Crystals of space group R-3m that contain selenium: computed volume per atom and density

Listed are 14 crystals of space group R-3m that contain selenium with their volume per atom and density, all calculated with PBE as implemented in VASP.

```
crystal	volume per atom (Å³)	density (g/cm³)
Pb2TeSe	32.4	7.9
Pb4Te3Se	34.0	7.9
Pb5Se3S2	28.8	7.7
ZrHfSe4	22.3	7.3
Zr3Hf2Se10	22.3	7.0
Ag2PSe	19.3	7.0
SnPbSe2	28.9	6.9
MgPbSe2	25.4	6.4
LiBiSe2	24.6	6.3
CdSnSe2	25.8	6.3
Ge2TeSe	24.9	5.9
MgSnSe2	24.6	5.1
Na4Tl2SeC	25.7	4.8
BaMgSe2	28.4	4.7
```

The density barely separates Ag2PSe (7.0 g/cm³) from SnPbSe2 (6.9 g/cm³). The volume per atom does: 19.3 Å³ against 28.9 Å³. In this set, densities and volumes per atom vary without any clear connection. Dividing the mean atomic mass by the volume per atom gives the density. For masses in u and volumes in Å³, the factor 1.6605 converts the result to g/cm³.